**Mean nearest-neighbour distance and minimum direct gap of crystals of four elements from calculation**

The table lists the mean nearest-neighbour distance and minimum direct gap of 9 crystals of four elements, calculated with RPBE in VASP.

```
crystal    structure  mean nearest-neighbour distance (Å)  minimum direct gap (eV)
YScAl2O6       I-42m                                1.967                    3.051
TiAl2PbO6      I-42m                                1.993                    1.535
Ba2YNbO6       Fm-3m                                2.262                    2.879
ScAl2InN4        R3m                                2.165                    2.393
MgSiSbN         P3m1                                2.068                    0.215
HfAl2PbO6     P4/mmm                                2.012                    2.988
ScAl2GaO6      I-42m                                1.926                    2.129
HfTiSn2O6     P4/mmm                                2.162                    1.207
ScAl2InO6      I-42m                                1.957                    1.645
```

Ordering the crystals by minimum direct gap does not produce a recognizable trend in the mean nearest-neighbour distance. The largest mean nearest-neighbour distance in the set belongs to Ba2YNbO6, at 2.262 Å, while ScAl2GaO6 has the smallest mean nearest-neighbour distance, at 1.926 Å. Whether each of these crystals can be synthesised is not established by such calculations. Some of them exist only on paper.